**Density, mean nearest-neighbour distance and formation energy of crystals of four elements**

This table contains calculated values of the density, mean nearest-neighbour distance and formation energy for 14 crystals of four elements. The calculations were made with PBE in VASP. The mean atomic mass is not a calculated result but follows from the formula.

```
crystal       structure  density (g/cm³)  mean nearest-neighbour distance (Å)  mean atomic mass (u)  formation energy (eV/atom)
Si3Ge2PbC2         Cmm2             5.51                               2.1182                  57.6                        0.45
KLiPbN2           P-4m2             4.84                               2.3626                  56.3                        0.28
MgGeAsP             R3m             3.43                               2.4505                  50.7                       −0.11
Al2GaIn4Sb7         R3m             5.05                               2.7652                 102.5                       −0.12
In6Sb3As2P         P3m1             5.27                               2.7174                 102.9                       −0.14
GaIn4Sb3As2       I-4m2             5.36                               2.7387                 104.4                       −0.15
TaNbRe2Si8          P-1             8.68                               2.6336                  72.6                       −0.41
Mn2Cd4Te3Se3         Pm             5.18                               2.6781                  98.3                       −0.42
Cd4TeSe2S            Pm             5.25                               2.6492                  95.9                       −0.56
HfPtSe2S2          Imm2             7.17                               2.4820                  99.3                       −0.83
Mg3CdTe2Se2        Cmm2             4.00                               2.6785                  74.8                       −0.92
AlTlBi2O6        P4/mmm             9.17                               2.0989                  74.5                       −1.07
Sc2AlGaO6            R3             4.45                               1.9545                  28.3                       −2.93
Y2TaNbO8            P-1             6.01                               2.0235                  48.3                       −3.17
```

Al2GaIn4Sb7 has the largest mean nearest-neighbour distance of the table, 2.7652 Å, and Sc2AlGaO6 the smallest, 1.9545 Å. Where the mean atomic mass is higher, the mean nearest-neighbour distance is usually larger too.

HfPtSe2S2 does not follow this tendency. Compared with Mg3CdTe2Se2, it has the higher mean atomic mass (99.3 u against 74.8 u), but the smaller mean nearest-neighbour distance (2.4820 Å against 2.6785 Å). The tendency is likewise not followed by AlTlBi2O6 when compared with MgGeAsP. With 74.5 u against 50.7 u, the mean atomic mass of AlTlBi2O6 is higher, while its mean nearest-neighbour distance of 2.0989 Å is smaller than the mean nearest-neighbour distance of 2.4505 Å found for MgGeAsP. The mean atomic mass of Mg3CdTe2Se2 (74.8 u) is close to that of AlTlBi2O6 (74.5 u), while the mean nearest-neighbour distance differs markedly: 2.6785 Å against 2.0989 Å.

Volumes from PBE are usually slightly larger than measured ones, and densities are correspondingly slightly too low.